# Calculated values of minimum direct gap, density and Young's modulus for crystals of two elements

We calculated the minimum direct gap, density and Young's modulus of 9 crystals of two elements with revPBE+D3(BJ), using CP2K 2026.2, and collect the results in the table below.

| crystal | structure | minimum direct gap (eV) | density (g/cm³) | Young's modulus (GPa) |
|---|---|---|---|---|
| GaN | wurtzite | 1.873 | 6.0 | 261.59 |
| InTe | P6_3/mmc | 0.431 | 5.8 | 37.75 |
| InSe | P6_3/mmc | 0.434 | 5.5 | 40.30 |
| CdS | zinc blende | 1.231 | 4.8 | 38.29 |
| AlSb | wurtzite | 1.139 | 4.3 | 77.68 |
| AlN | rock salt | 6.195 | 4.3 | 584.65 |
| SiO2 | rutile | 5.358 | 4.3 | 538.70 |
| SiO2 | I4_1/amd | 6.918 | 3.9 | 387.92 |
| BN | wurtzite | 8.361 | 3.5 | 898.79 |

A higher Young's modulus is, for most of the crystals, accompanied by a larger minimum direct gap. This trend is not without exceptions. InSe has a higher Young's modulus than CdS (40.30 GPa against 38.29 GPa), yet its minimum direct gap is smaller (0.434 eV against 1.231 eV).